### Aluminium vacancies in crystals that contain aluminium: maximum shift of a host atom and outward shift of the neighbours

The table below lists the maximum shift of a host atom and outward shift of the neighbours of 8 aluminium vacancies in crystals that contain aluminium. All values were calculated with EAM in LAMMPS.

| crystal | crystal structure | defect | max. shift of a host atom (Å) | mean outward shift of neighbours (Å) |
|---|---|---|---|---|
| TiAl | WC type | Al vacancy, cell of 35 atoms | 0.027 | −0.011 |
| Al | hcp | Al vacancy, cell of 71 atoms | 0.040 | −0.011 |
| AlCo | CsCl type | Al vacancy, cell of 31 atoms | 0.038 | −0.038 |
| MgAl3 | Cmmm | Al vacancy (next to 10 Al and 2 Mg), cell of 31 atoms | 0.095 | −0.043 |
| AlCu | P-1 | Al vacancy (next to 6 Al and 6 Cu), cell of 29 atoms | 0.134 | −0.054 |
| AlNi | CsCl type | Al vacancy, cell of 31 atoms | 0.060 | −0.060 |
| TaAlCu | Amm2 | Al vacancy (next to 2 Al, 4 Cu and 6 Ta), cell of 35 atoms | 0.467 | −0.135 |
| ZrAl2 | P6_3/mmc | Al vacancy (site 2 of 2), cell of 35 atoms | 0.294 | −0.274 |

As a rough rule in this set, the larger the maximum shift of a host atom, the smaller the outward shift of the neighbours, with some pairs breaking the pattern. The Al vacancy in Al runs against this trend. Its maximum shift of a host atom is larger than that of the Al vacancy in AlCo (0.040 Å against 0.038 Å), yet its outward shift of the neighbours is larger (−0.011 Å against −0.038 Å).